Point defects in crystals that contain selenium: outward shift of the neighbours, maximum shift of a host atom and density of states near the Fermi level

Below you'll find outward shift of the neighbours, maximum shift of a host atom and density of states near the Fermi level of 7 point defects in crystals that contain selenium, as calculated with rev-vdW-DF2 in VASP.

```
crystal     crystal structure                                                       defect  mean outward shift of neighbours (Å)  max. shift of a host atom (Å)  DOS within 0.4 eV of the Fermi level (states/eV per atom)
NbWTe2Se2                P3m1                           Se-on-W antisite, cell of 24 atoms                                  0.17                          0.248                                                        0.6
ZnSnPbSe3                P3m1                                 Zn vacancy, cell of 23 atoms                                  0.14                          0.236                                                        0.2
PtMoTeSe3                P3m1                          Te-on-Pt antisite, cell of 24 atoms                                  0.20                          0.205                                                        0.4
TiMo3Se4S4               Pmm2  Mo-on-Se antisite (next to 2 Mo and 1 Ti), cell of 24 atoms                                  0.02                          0.116                                                        0.3
HfTaSe4                 P-3m1                                 Ta vacancy, cell of 23 atoms                                 -0.05                          0.103                                                        0.4
NbSe2                P6_3/mmc                                 Nb vacancy, cell of 23 atoms                                  0.01                          0.081                                                        0.6
Zr2HfTaSe8               P2/m         Se vacancy (next to 2 Hf and 1 Zr), cell of 23 atoms                                  0.03                          0.060                                                        0.5
```

No clear trend links density of states near the Fermi level to maximum shift of a host atom in this set.